Calculated Fermi velocity and volume per atom of crystals that contain silicon

Below, 11 crystals that contain silicon are listed together with their Fermi velocity and volume per atom, which were obtained from optB86b-vdW calculations in VASP 6.6.1. The mean atomic mass is included for reference and follows from the formula rather than from the calculations.

```
crystal     structure  mean Fermi velocity (×10⁵ m/s)  volume per atom (Å³)  mean atomic mass (u)
NiSi             Pmmn                             5.9                 11.60                    43
Si2Sn          I4/mmm                            11.9                 19.59                    58
TaSi        NiAs type                             5.2                 15.91                   105
NiSi2        fluorite                             6.9                 13.34                    38
Si2Sn    antifluorite                            10.5                 23.49                    58
CoSi2        fluorite                             7.5                 12.73                    38
SiSn        NiAs type                            10.3                 22.62                    73
HgSiN2          P-6m2                             4.0                 14.78                    64
Ni2ReSi       Heusler                             2.5                 12.04                    83
Ni2Si    antifluorite                             4.4                 12.35                    48
SiGe        NiAs type                            11.1                 18.14                    50
```

Crystals with a larger volume per atom tend to have a higher Fermi velocity as well. One exception is given by TaSi, whose volume per atom (15.91 Å³) is larger than that of CoSi2 (12.73 Å³) while its Fermi velocity (5.2 ×10⁵ m/s) is lower than that of CoSi2 (7.5 ×10⁵ m/s). Averaged over the 3 crystals that contain tin, the Fermi velocity is 10.9 ×10⁵ m/s, while the remaining crystals average 5.9 ×10⁵ m/s.